## Calculated change in volume per atom and density of states near the Fermi level for point defects in crystals that contain germanium

I used the unnamed code with PBEsol to calculate the change in volume per atom and density of states near the Fermi level of the 12 point defects in crystals that contain germanium in this table.

| crystal | crystal structure | defect | change in volume (%) | DOS within 0.4 eV of the Fermi level (states/eV per atom) |
|---|---|---|---|---|
| Ti4Co7Ge6 | Im-3m | As-doped, cell of 34 atoms | 0.0 | 0.81 |
| Hf5Ge3 | P6_3/mcm | 5% Ti | −0.9 | 0.51 |
| TiGe2 | Fddd | Al-doped, cell of 36 atoms | 0.1 | 0.40 |
| Ni8Si7Ge | Cm | 12.5% Ag | 4.7 | 0.32 |
| TiTaSi2Ge2 | C2 | Hf-doped, cell of 36 atoms | 0.8 | 0.29 |
| NiPdSiGe | Pmn2_1 | Al-doped, cell of 32 atoms | −0.2 | 0.28 |
| Ni2Pt2Si3Ge | Pm | 12.5% Pd | −0.2 | 0.26 |
| VW3Si6Ge2 | C2/m | As-doped, cell of 36 atoms | 0.5 | 0.25 |
| Ge7SnC4 | Cm | 25% Ga | 9.9 | 0.18 |
| Si2Ge3Sn5 | R3m | 6.67% Al | −1.6 | 0.14 |
| Si5Ge5SnC | Pm | Sb-doped, cell of 24 atoms | 3.4 | 0.14 |
| Ge | diamond | 1.85% Li | 0.0 | 0.13 |

The change in volume per atom ranges from −1.6 % for Si2Ge3Sn5 with 6.67% Al to 9.9 % for Ge7SnC4 with 25% Ga. The density of states near the Fermi level and the change in volume per atom do not appear to be related in any clear way here. Among the entries, 3 crystals contain tin. Their mean change in volume per atom is 3.9 %, while the others average 0.5 %.